The table below lists the density, minimum direct gap and mean nearest-neighbour distance of 9 crystals of three elements, calculated with PBE+D3(BJ) in VASP. Note on the mean atomic mass: it follows from the composition and is not an output of the calculations.

```
crystal	density (g/cm³)	minimum direct gap (eV)	mean nearest-neighbour distance (Å)	mean atomic mass (u)
NaHS (R3m)	1.9	3.385	1.75	18.69
AlH3O3 (P2_1/c)	2.6	5.608	1.11	11.14
Ca3NCl3 (Pm-3m)	2.6	1.438	2.67	34.37
MgBe3O4 (I-42m)	3.0	5.880	1.70	14.42
MgSnO2 (Pmm2)	4.5	1.463	2.05	43.75
CdSnO2 (I4mm)	5.9	0.910	2.18	65.78
HfPtS4 (P2/m)	7.0	0.916	2.44	83.64
BiClO (Pnma)	7.4	3.326	2.44	86.81
W2TeSe3 (Pmn2_1)	9.6	0.874	2.57	122.03
```

At 5.880 eV, the minimum direct gap of MgBe3O4 is the largest in the set. At the other end, W2TeSe3 has a minimum direct gap of 0.874 eV. On the whole, the mean atomic mass tends to fall as the minimum direct gap rises. The tendency does not hold for BiClO and Ca3NCl3. The minimum direct gap is 3.326 eV for BiClO and 1.438 eV for Ca3NCl3, while the mean atomic mass is 86.81 u and 34.37 u respectively, so the mean atomic mass of BiClO is higher.